For this exercise I calculated the maximum atomic spin moment and band gap on the k-point mesh of 12 crystals that contain oxygen with r2SCAN, running VASP, and collected the results in the table below. Before these calculations, I relaxed the crystal structures with a different method, PBE+U. Gaps under 0.1 eV are given as zero. The formula alone fixes the mean atomic mass, so this column does not depend on the calculations.

```
crystal             max. spin moment of an atom (μB)  mean atomic mass (u)  gap on the k-point mesh (eV)
LiAlNi3O5 (C2/m)                                1.66                    29                           2.1
Cr2TeO6 (P4_2/mnm)                              2.82                    36                           1.7
Sr3CoSi2O8 (C2/c)                               2.72                    36                           1.6
FeAgSi2O6 (C2/c)                                4.18                    32                           1.5
K2FeSe2O6 (R-3m)                                3.65                    35                           1.0
MnFeP2O8 (Pmc2_1)                               4.17                    25                           1.0
CrOsO4 (C2/m)                                   2.67                    51                           0.0
Zn7CdNi2O10 (P3m1)                              1.64                    42                           0.0
CaCr3CoO8 (R-3m)                                2.43                    29                           0.0
Ca3FeRuO6 (R-3c)                                3.81                    34                           0.0
Ba2LuMn3O7 (Pmmm)                               4.16                    56                           0.0
KCo4BiO7 (Cmc2_1)                               2.62                    46                           0.0
```

Among these crystals, knowing the maximum atomic spin moment tells me little about the mean atomic mass. No crystal in the table has a maximum atomic spin moment above that of FeAgSi2O6 (4.18 μB) or below that of Zn7CdNi2O10 (1.64 μB).